### Table of mean nearest-neighbour distance and surface energy for films that contain silicon

The table lists the mean nearest-neighbour distance and surface energy of 7 films that contain silicon, calculated with MACE-MPA-0 in MACE.

| crystal | crystal structure | film | mean nearest-neighbour distance (Å) | surface energy (J/m²) |
|---|---|---|---|---|
| TiMoSi4(110) | F222 | 8.0 Å | 2.49 | 2.38 |
| NiSi(110) | Pnma | 8.4 Å | 2.25 | 1.86 |
| MoSiGe(110) | I4mm | 6.9 Å | 2.60 | 1.59 |
| CoSi2(111) | fluorite | 12.4 Å | 2.31 | 1.51 |
| TiSi(010) | Cmmm | 6.3 Å | 2.61 | 1.18 |
| CaCu2Si2(100) | I4/mmm | 8.1 Å | 2.50 | 1.13 |
| SnSiO4(010) | Cmmm | 13.0 Å | 1.87 | 1.08 |

The highest surface energy in the table belongs to TiMoSi4(110), at 2.38 J/m², and the lowest to SnSiO4(010), at 1.08 J/m². No clear connection between the surface energy and the mean nearest-neighbour distance appears in these data.